### How films with (110) faces differ in ionisation energy, band gap and electron affinity

For 14 films with (110) faces, the ionisation energy, band gap and electron affinity shown below come from calculations with HSE06, run in VASP. Before these calculations, the crystal structures had been relaxed with PBE.

\begin{tabular}{lrrrrr}
\hline
crystal & crystal structure & film & ionisation energy (eV) & band gap (eV) & electron affinity (eV) \\
\hline
InAs(110) & zinc blende & 4.4 Å & 5.510 & 2.2 & 3.3 \\
GeSe2(110) & I-42d & 10.7 Å & 6.811 & 2.3 & 4.5 \\
BP(110) & zinc blende & 8.0 Å & 6.179 & 1.4 & 4.8 \\
C(110) & diamond & 3.8 Å, H-capped & 4.562 & 3.6 & 1.0 \\
InSb(110) & zinc blende & 11.7 Å & 4.912 & 1.1 & 3.8 \\
ZnGeP2(110) & I-42d & 9.7 Å & 5.802 & 1.4 & 4.4 \\
AlAgSe2(110) & I-42d & 10.7 Å & 6.459 & 2.6 & 3.9 \\
Al2SbP(110) & – & 8 Å, Sb at the surface & 4.800 & 0.8 & 4.0 \\
ZnSe(110) & zinc blende & 16.2 Å & 6.330 & 2.6 & 3.7 \\
ZnTe(110) & zinc blende & 6.5 Å & 5.794 & 2.5 & 3.3 \\
Si(110) & diamond & 9.7 Å, H-capped & 5.133 & 1.7 & 3.4 \\
BaS(110) & rock salt & 11.4 Å & 4.309 & 2.5 & 1.8 \\
InN(110) & zinc blende & 8.9 Å & 5.851 & 1.1 & 4.7 \\
MgTe(110) & zinc blende & 20.7 Å & 6.386 & 3.2 & 3.2 \\
\hline
\end{tabular}

By and large, the larger the band gap, the smaller the electron affinity. Not every pair fits. With a band gap of 2.6 eV, AlAgSe2(110) is ahead of InAs(110) at 2.2 eV, but its electron affinity of 3.9 eV is larger than the 3.3 eV of InAs(110). Looking at band gap alone, C(110) leads with 3.6 eV, and Al2SbP(110) trails with 0.8 eV. Split the table in two. The 3 crystals that contain phosphorus average 1.2 eV in band gap, the remainder 2.3 eV.